Maximum shift of a host atom and defect formation energy computed for gold vacancies

This table lists the maximum shift of a host atom and defect formation energy of 8 gold vacancies, calculated with r2SCAN in VASP.

```
crystal	crystal structure	defect	max. shift of a host atom (Å)	defect formation energy (eV)
AgAu3	Cu3Au type	Au vacancy, cell of 31 atoms	0.066	0.548
Au2Bi	cubic Laves	Au vacancy, cell of 23 atoms	0.221	0.599
Sr2Au2AsP	P-6m2	Au vacancy (next to 3 P), cell of 23 atoms	0.092	0.879
ScAu3	P6_3/mmc	Au vacancy, cell of 23 atoms	0.076	0.972
AuPd3	Cu3Au type	Au vacancy, cell of 31 atoms	0.057	1.610
Li2AuGe	F-43m	Au vacancy, cell of 31 atoms	0.248	1.888
Zr3Au	Pm-3n	Au vacancy, cell of 31 atoms	0.044	2.910
Nb3Au	Pm-3n	Au vacancy, cell of 31 atoms	0.082	3.591
```

The maximum shift of a host atom does not follow the defect formation energy in any evident way within this set. Of the crystals listed, the Au vacancy in Nb3Au has the highest defect formation energy (3.591 eV) and the Au vacancy in AgAu3 the lowest (0.548 eV).

The defects are neutral, and their energies are for atoms exchanged with the pure elements.